Calculated values: Poisson's ratio, transverse speed of sound, density and volume per atom of crystals that contain gallium

The table below lists the Poisson's ratio, transverse speed of sound, density and volume per atom of 8 crystals that contain gallium, calculated with SevenNet-l3i5 in SevenNet.

```
crystal              Poisson's ratio  transverse speed of sound (km/s)  density (g/cm³)  volume per atom (Å³)
GaInAg2O4 (P2/m)                0.37                               2.2            6.894                13.978
Ga5InAs6 (P31m)                 0.28                               2.3            5.106                24.744
GaAs (zinc blende)              0.29                               2.4            5.046                23.800
ScGaInN3 (P3m1)                 0.38                               2.8            6.481                11.595
Ga4In2AsP5 (Cm)                 0.25                               2.9            4.426                23.084
GaIn3N4 (P3m1)                  0.32                               2.9            6.503                15.009
GaP (zinc blende)               0.28                               3.1            4.008                20.857
Al3Ga2In2P7 (I-4m2)             0.27                               3.3            3.536                22.371
```

Among these crystals, ScGaInN3 shows the highest Poisson's ratio (0.38), while Ga4In2AsP5 shows the lowest (0.25). As a rule, though with some exceptions, the density is higher for crystals whose Poisson's ratio is higher. Compared with Ga5InAs6, GaAs has a higher Poisson's ratio (0.29 versus 0.28) but a lower density (5.046 g/cm³ versus 5.106 g/cm³), contrary to the general pattern. Taken as a group, the 3 crystals that contain phosphorus average 0.27 in Poisson's ratio. The others average 0.33.